### Maximum zone-centre phonon frequency without LO shift, Young's modulus, minimum optical phonon frequency and bulk modulus of crystals that contain manganese

The table covers 15 crystals that contain manganese. Its columns give the maximum zone-centre phonon frequency without LO shift, Young's modulus, minimum optical phonon frequency and bulk modulus, computed with MACE-MPA-0 in MACE.

```
crystal      structure  max. phonon at Γ, no LO shift (cm⁻¹)  Young's modulus (GPa)  min. optical phonon at Γ (cm⁻¹)  bulk modulus (GPa)
CaMnPBr         P4/mmm                                 297.0                     74                               33               47.09
Mn2Cu2SbAs        P4mm                                 185.5                     39                               38               55.30
MnAsS             Pnma                                 290.7                     26                               39               27.50
LaMnCu            Imma                                 176.1                     45                               43               56.34
Mn5CdSe6          C2/m                                 180.0                     56                               53               58.64
MnFe2CoPd8        Pmm2                                 208.1                    190                               76              162.66
MnCo3Pd2Pt2       Pmmm                                 211.3                    209                               87              173.20
CaMnSnO4          Imma                                 577.1                     94                               98              120.94
Mn2Co3            Immm                                 185.3                    187                              115               96.78
Mn3Ni4Pd          Cmmm                                 261.2                    132                              119              142.47
VMnSi2            P2_1                                 421.2                    196                              133              141.61
MnFeC2O6           R-3                                1313.8                     96                              136              100.54
Mn3FeNi12        Im-3m                                 269.3                    256                              136              196.83
MnCrB7C             Pm                                 809.8                    467                              178              281.38
MnFeCo2         P4/mmm                                 251.3                    242                              181              193.35
```

- The Young's modulus ranges from 26 GPa for MnAsS to 467 GPa for MnCrB7C.
- On the whole, a crystal with a higher Young's modulus also has a higher bulk modulus. This is a tendency, not a law.
- CaMnPBr and LaMnCu break the pattern. With 74 GPa against 45 GPa, CaMnPBr has the higher Young's modulus. Its bulk modulus of 47.09 GPa is lower than the 56.34 GPa of LaMnCu.
- Mn2Co3 and CaMnSnO4 also break the pattern. Mn2Co3 has the higher Young's modulus, at 187 GPa against 94 GPa. Yet its bulk modulus is lower: 96.78 GPa against 120.94 GPa.